**Point defects in crystals that contain indium: calculated maximum atomic spin moment and maximum gap near the Fermi level**

The following table summarises the maximum atomic spin moment and maximum gap near the Fermi level obtained so far for 7 point defects in crystals that contain indium. Every value comes from a calculation with mBJ, run in VASP. The structures used here were relaxed beforehand with PBE.

| crystal | crystal structure | defect | max. spin moment of an atom (μB) | max. gap near the Fermi level (eV) |
|---|---|---|---|---|
| AlGa2InO6 | R3 | Pb-doped, cell of 40 atoms | 0.3 | 1.764 |
| In2Ge2O7 | C2/m | 14.3% N | 0.6 | 3.398 |
| TaInO4 | Cmmm | Si-doped, +2% biaxial strain in the (100) plane, cell of 24 atoms | 0.4 | 2.944 |
| Al3Ga2InN6 | Cm | Ga vacancy (site 1 of 2), cell of 35 atoms | 0.5 | 0.808 |
| InAlN2 | I-42d | Al vacancy, cell of 31 atoms | 0.5 | 1.060 |
| Sc2GaInN4 | Cmmm | Ga vacancy, cell of 31 atoms | 0.3 | 0.844 |
| In2O3 | Ia-3 | In vacancy (site 2 of 2), cell of 39 atoms | 0.4 | 1.827 |

Among these crystals, In2Ge2O7 with 14.3% N has the largest maximum gap near the Fermi level, at 3.398 eV, while the Ga vacancy in Al3Ga2InN6 has the smallest, at 0.808 eV. We see no clear relation between the maximum atomic spin moment and the maximum gap near the Fermi level in this table. If we group together the 4 crystals that contain oxygen, their mean maximum gap near the Fermi level comes to 2.483 eV, while the other crystals average 0.904 eV.